The table lists bulk modulus, mean nearest-neighbour distance and Young's modulus for 17 crystals of 5 elements, all calculated with MACE-MPA-0 in MACE.

| crystal | structure | bulk modulus (GPa) | mean nearest-neighbour distance (Å) | Young's modulus (GPa) |
|---|---|---|---|---|
| Na2Li2TaNb3O12 | R3 | 92.79 | 1.9808 | 122.2 |
| Mg8Hg4TeSe4S7 | P3m1 | 46.38 | 2.5467 | 38.9 |
| LaYSiGeO7 | P1 | 111.20 | 1.8084 | 104.8 |
| Hf4TiSi2SnO16 | P-4m2 | 202.27 | 1.8229 | 174.2 |
| NaAl2Ag3B2S8 | C2 | 67.01 | 2.1540 | 59.8 |
| Ba4ZrHf2TiO12 | I4/mmm | 158.28 | 2.2353 | 234.7 |
| Sc3Zr2HfFeTe2 | Pm | 75.91 | 2.8049 | 96.0 |
| FeCoNi2Pd2Pt2 | Pmmm | 198.34 | 2.6543 | 221.9 |
| Al2GaInP2N2 | Pm | 102.41 | 2.0861 | 104.0 |
| SrSiGePbO6 | Pmmm | 161.35 | 2.0282 | 252.4 |
| GaIn3SbAs2P | Pm | 52.56 | 2.5720 | 59.5 |
| BaCo2AsPO8 | R3 | 67.28 | 1.8095 | 94.5 |
| AlGa2InAs2N2 | Pm | 75.53 | 2.1046 | 86.3 |
| YAlGaInO6 | R3 | 142.49 | 1.9860 | 193.1 |
| BaSrHfSnO6 | P4_2/mmc | 145.15 | 2.2487 | 223.5 |
| NaLiLa2Sn4O12 | Pm | 129.00 | 2.1281 | 183.2 |
| Hf3W2MoC3N3 | P31m | 222.48 | 2.1976 | 235.2 |

- Of the crystals in the table, Sc3Zr2HfFeTe2 has the largest mean nearest-neighbour distance, 2.8049 Å, and LaYSiGeO7 the smallest mean nearest-neighbour distance, 1.8084 Å.
- The mean nearest-neighbour distance does not follow the bulk modulus in any clear way across these crystals.
- With a bulk modulus of 75.91 GPa and 75.53 GPa, Sc3Zr2HfFeTe2 and AlGa2InAs2N2 are close, but their mean nearest-neighbour distance differs clearly, 2.8049 Å against 2.1046 Å.